Computed net spin moment per atom and formation energy for crystals that contain chromium

For 11 crystals that contain chromium we calculated the net spin moment per atom and formation energy with PBEsol, using VASP. The results are collected in the table below. Unlike the other columns, the mean atomic mass is obtained from the formula rather than from the calculations.

```
crystal    structure  mean atomic mass (u)  net moment per atom (μB)  formation energy (eV/atom)
CrNF            Cmmm                 28.33                     0.666                      −1.039
HfCrAlN3        I4mm                 49.91                     0.401                      −1.235
Y3CrO6         P-62m                 41.47                     0.300                      −2.966
CrAgS2          C2/m                 56.00                     0.000                      −0.491
Ta3V2CrC6       C2/m                 64.07                     0.105                      −0.455
VCr2O6       P-42_1m                 27.88                     0.555                      −2.168
Cr5Fe           Cmmm                 52.64                     0.296                       0.059
CeCrAsS       P4/nmm                 74.77                     0.000                      −0.962
Cr3CN2         P-3m1                 32.67                     0.785                      −0.309
TiCrO4        Pmn2_1                 27.31                     0.333                      −2.508
Ti4CrMoN6       C2/m                 35.29                     0.182                      −1.462
```

Separating the table into the 4 crystals that contain nitrogen and the others gives mean net spin moments per atom of 0.509 μB and 0.227 μB respectively. Crystals with a larger net spin moment per atom generally have a lower mean atomic mass. This tendency is not without exceptions. Cr3CN2 has a larger net spin moment per atom than TiCrO4 (0.785 μB against 0.333 μB), yet its mean atomic mass is higher (32.67 u against 27.31 u).